## Films with (10-10) faces: ionisation energy, band gap and electron affinity

What follows are calculated ionisation energy, band gap and electron affinity for 9 films with (10-10) faces. I did the calculations in GPAW at the PBEsol+D3(BJ) level. The atomic positions and cells were taken from a prior PBEsol relaxation.

| crystal | crystal structure | film | ionisation energy (eV) | band gap (eV) | electron affinity (eV) |
|---|---|---|---|---|---|
| GaInO3(10-10) | P6_3/mmc | 11.5 Å | 6.08 | 0.98 | 5.10 |
| Ga3Sb2P(10-10) | – | 11 Å, P at the surface | 4.91 | 0.43 | 4.48 |
| Ga3Sb2As(10-10) | – | 11 Å, As at the surface | 4.75 | 0.64 | 4.11 |
| GaN(10-10) | wurtzite | 8.3 Å | 5.76 | 1.71 | 4.04 |
| GaSb(10-10) | – | 11 Å, Sb at the surface | 4.39 | 0.46 | 3.93 |
| AlAs(10-10) | wurtzite | 10.4 Å | 5.28 | 1.51 | 3.77 |
| ZnBe3Cd2Te3Se3(10-10) | P31m | 12.2 Å | 5.47 | 1.76 | 3.71 |
| MgO(10-10) | wurtzite | 11.4 Å | 5.50 | 2.78 | 2.72 |
| SiC(10-10) | P6_3mc | 10.7 Å, H-capped | 4.88 | 2.53 | 2.35 |

MgO(10-10) comes out on top in band gap at 2.78 eV, while Ga3Sb2P(10-10) sits at the bottom with 0.43 eV. As far as I can see, band gap tends to drop as electron affinity rises in this set. Compare GaInO3(10-10) with GaSb(10-10). The electron affinity of GaInO3(10-10) is 5.10 eV, that of GaSb(10-10) 3.93 eV, but the band gap of GaInO3(10-10), 0.98 eV, is larger than that of GaSb(10-10), 0.46 eV. The band gap of Ga3Sb2As(10-10) is 0.64 eV and that of GaN(10-10) is 1.71 eV, even though their electron affinities are nearly equal (4.11 eV and 4.04 eV).